Calculated values of density and volume per atom for crystals that contain sulfur

Calculations with PBE in the unnamed plane-wave code were carried out for 20 crystals that contain sulfur. The resulting density and volume per atom are summarized in the table. No calculation is required for the mean atomic mass, which is determined by the formula.

| crystal | density (g/cm³) | volume per atom (Å³) | mean atomic mass (u) |
|---|---|---|---|
| CuS3 (Cu3Au type) | 4.2 | 15.80 | 39.93 |
| Pd3S2 (P-3m1) | 7.8 | 16.24 | 76.68 |
| Pd2PtS3 (I4/mmm) | 7.9 | 17.74 | 84.02 |
| Zn4S (P-43m) | 5.3 | 18.36 | 58.72 |
| Mg3CdS4 (I4/mmm) | 3.5 | 18.71 | 39.20 |
| AuS2 (P6_3/mmc) | 7.7 | 18.73 | 87.03 |
| CdS (Pmmn) | 5.8 | 20.74 | 72.23 |
| Hf7S (P-3m1) | 12.3 | 21.59 | 160.19 |
| ZnSnS2 (P4/mmm) | 4.7 | 21.79 | 62.05 |
| ZnCd2S3 (P6_3mc) | 4.5 | 24.03 | 64.40 |
| MgBe2SeS2 (P6/mmm) | 2.1 | 24.40 | 30.90 |
| LaSc3S (Pm-3m) | 4.0 | 25.27 | 61.17 |
| Sb2S (P6/mmm) | 5.8 | 26.37 | 91.86 |
| Cd4SeS3 (P-4m2) | 4.8 | 26.90 | 78.10 |
| Cd4Se3S (I-42m) | 5.2 | 28.76 | 89.83 |
| TiInS3 (P6/mmm) | 2.9 | 29.17 | 51.77 |
| Al3S4I (Pmm2) | 2.2 | 31.47 | 42.01 |
| K3Zr2S (P6/mmm) | 2.9 | 31.58 | 55.30 |
| Ga2S5 (P-3m1) | 2.1 | 33.29 | 42.82 |
| GaSbTe2S (Pmmm) | 4.8 | 33.46 | 95.75 |

In most cases, the mean atomic mass is higher where the density is higher. An exception to this tendency is provided by Pd3S2 and GaSbTe2S: Pd3S2 has the higher density of the two (7.8 g/cm³ against 4.8 g/cm³), yet its mean atomic mass (76.68 u) is lower than that of GaSbTe2S (95.75 u). Although the atoms of GaSbTe2S are heavier, it is less dense than Pd3S2. This is explained by the room they take up, with a volume per atom of 33.46 Å³ against 16.24 Å³.